## A comparison of minimum direct gaps across crystals that contain strontium

Calculations with PBE in SIESTA 5.4.2 provide the minimum direct gaps of the 10 crystals that contain strontium shown in the table below. The crystal structures had been relaxed beforehand with PBEsol. The column of mean atomic mass is obtained from the formula of each crystal rather than from the calculations.

```
crystal    structure  minimum direct gap (eV)  mean atomic mass (u)
SrHfO3        I4/mcm                    4.205                    63
Sr2ZrHfO6       Pmna                    3.686                    54
SrZr2SnO6     P4/mmm                    2.911                    48
SrTe       rock salt                    2.747                   108
Sr2MgMoO6      Fm-3m                    2.148                    39
SrTi2PbO6      Fm-3m                    1.932                    49
SrTi2SnO6      Fm-3m                    1.565                    40
SrTaNO2         Ama2                    1.297                    63
Sr3GaN3       P6_3/m                    0.773                    54
Sr2NbGaN4       P4mm                    0.541                    49
```

Within this set, the largest minimum direct gap belongs to SrHfO3 (4.205 eV), while the smallest minimum direct gap is found for Sr2NbGaN4 (0.541 eV). The table offers no clear connection between the minimum direct gap of a crystal and its mean atomic mass. Separating out the 3 crystals that contain nitrogen gives a mean minimum direct gap of 0.870 eV for this group and 2.742 eV for the others.